Listed below are substitution energy, distance to the site's neighbours and change in volume per atom of 9 ruthenium-doped crystals that contain silicon. Every value was calculated with MACE-MPA-0 using MACE 0.3.16.

| crystal | crystal structure | defect | substitution energy (eV) | mean distance to neighbours (Å) | change in volume (%) |
|---|---|---|---|---|---|
| MnFe2Si | Heusler | Ru-doped, cell of 32 atoms | 0.0 | 2.47 | 1.63 |
| Co4Si3Ge | R3 | Ru-doped, cell of 32 atoms | 0.1 | 2.61 | 1.51 |
| Zr3Co2Ni2Si5 | Pmm2 | Ru-doped, cell of 24 atoms | 0.1 | 2.57 | 1.36 |
| CoSi | CsCl type | Ru-doped, cell of 32 atoms | 0.1 | 2.45 | 1.67 |
| HfCo2Si2 | I4/mmm | Ru-doped, cell of 25 atoms | 0.2 | 2.31 | 1.69 |
| CuRh2Si | Heusler | Ru-doped, cell of 32 atoms | 0.6 | 2.54 | -0.01 |
| CoNiSi4 | P4/mmm | Ru-doped, cell of 24 atoms | 0.7 | 2.41 | 2.28 |
| WSi2 | I4/mmm | Ru-doped, cell of 27 atoms | 1.2 | 2.62 | 0.31 |
| FeCo2Si | Heusler | Ru-doped, cell of 32 atoms | 1.6 | 2.51 | 0.89 |

Crystals with a larger change in volume per atom mostly have a smaller distance to the site's neighbours, though not without exceptions. Compare Ru-doped Co4Si3Ge with Ru-doped CuRh2Si: Ru-doped Co4Si3Ge has the larger change in volume per atom, 1.51 % against -0.01 %, and still its distance to the site's neighbours (2.61 Å) is larger than that of Ru-doped CuRh2Si (2.54 Å). For these energies, the defects are neutral and the pure elements serve as the source and sink of atoms.